Consider the 13 point defects in crystals that contain zinc in the table below, whose maximum gap near the Fermi level and defect formation energy have been obtained from LDA calculations run in Quantum ESPRESSO.

<table>
<tr><th>crystal</th><th>crystal structure</th><th>defect</th><th>max. gap near the Fermi level (eV)</th><th>defect formation energy (eV)</th></tr>
<tr><td>Zn2Al3GaO8</td><td>Cm</td><td>Zn vacancy (site 2 of 2), cell of 27 atoms</td><td>2.7</td><td>6.2</td></tr>
<tr><td>MgZn4CdO6</td><td>P3m1</td><td>Zn vacancy (site 3 of 4), cell of 35 atoms</td><td>0.6</td><td>5.8</td></tr>
<tr><td>Mg3ZnO4</td><td>R-3m</td><td>Zn vacancy, cell of 31 atoms</td><td>3.9</td><td>5.7</td></tr>
<tr><td>ZnIn2S4</td><td>spinel</td><td>In vacancy, cell of 27 atoms</td><td>1.1</td><td>5.2</td></tr>
<tr><td>InGaZnO4</td><td>R3m</td><td>O vacancy (next to 1 Ga and 3 In), cell of 27 atoms</td><td>0.5</td><td>4.9</td></tr>
<tr><td>Mg3Zn5O8</td><td>Amm2</td><td>O vacancy (site 5 of 5), cell of 31 atoms</td><td>1.9</td><td>4.7</td></tr>
<tr><td>ScZnInO4</td><td>R3m</td><td>O vacancy (next to 3 In and 1 Zn), cell of 27 atoms</td><td>1.3</td><td>4.7</td></tr>
<tr><td>Zn4SeS3</td><td>P3m1</td><td>Zn vacancy (site 1 of 4), cell of 31 atoms</td><td>1.8</td><td>3.8</td></tr>
<tr><td>MgZnCdHgTe4</td><td>I-4</td><td>Cd-on-Mg antisite, cell of 32 atoms</td><td>0.6</td><td>1.0</td></tr>
<tr><td>MgZn2CdO4</td><td>P3m1</td><td>H interstitial, cell of 33 atoms</td><td>0.5</td><td>-0.1</td></tr>
<tr><td>ZnCd3S4</td><td>Cm</td><td>Li interstitial, cell of 33 atoms</td><td>1.1</td><td>-0.2</td></tr>
<tr><td>Zn2GeSnO6</td><td>R3</td><td>Ge-on-Sn antisite, cell of 40 atoms</td><td>2.0</td><td>-0.3</td></tr>
<tr><td>Mg2ZnO3</td><td>P-3m1</td><td>Mg-on-Zn antisite, +1.2% biaxial strain in the (0001) plane, cell of 24 atoms</td><td>3.5</td><td>-3.0</td></tr>
</table>

Sorting the crystals by defect formation energy leaves the maximum gap near the Fermi level scattered, so within this table the two are not clearly related. The crystals the Zn vacancy in MgZn4CdO6 and the Zn vacancy in Mg3ZnO4 have nearly the same defect formation energy, 5.8 eV and 5.7 eV, yet their maximum gap near the Fermi level differs clearly: 0.6 eV against 3.9 eV. The defect formation energy is highest for the Zn vacancy in Zn2Al3GaO8, at 6.2 eV, and lowest for the Mg-on-Zn antisite in Mg2ZnO3, at -3.0 eV.

We treat the defects as neutral and take their energies for atoms exchanged with the pure elements.